Here we look at 6 films with (010) faces. Their ionisation energy, band gap and electron affinity were calculated with BEEF-vdW in VASP and are given in the table. Before these calculations, the structures were relaxed with a different method, HSE06.

| crystal | crystal structure | film | ionisation energy (eV) | band gap (eV) | electron affinity (eV) |
|---|---|---|---|---|---|
| BaMgF4(010) | Cmc2_1 | 21.9 Å | 8.22 | 6.447 | 1.778 |
| Mg2Cd3Te3Se2(010) | Cm | 4.5 Å | 5.95 | 2.282 | 3.671 |
| Pb2TeSe(010) | C2/m | 4.4 Å | 4.98 | 1.319 | 3.659 |
| SnPb4TeSe4(010) | R3m | 8.7 Å | 4.73 | 0.943 | 3.791 |
| Ba3MoO6(010) | C2/m | 6.0 Å | 4.58 | 2.024 | 2.552 |
| Ba2ZnAsN(010) | P2_1/m | 8.3 Å | 3.16 | 0.621 | 2.543 |

Of the crystals in the table, BaMgF4(010) has the highest ionisation energy, at 8.22 eV, and Ba2ZnAsN(010) has the lowest ionisation energy, at 3.16 eV. The band gap and the ionisation energy mostly rise together here. Ba3MoO6(010) and Pb2TeSe(010) go against this. Although Ba3MoO6(010) has the larger band gap of the two, 2.024 eV against 1.319 eV, its ionisation energy is lower, 4.58 eV against 4.98 eV.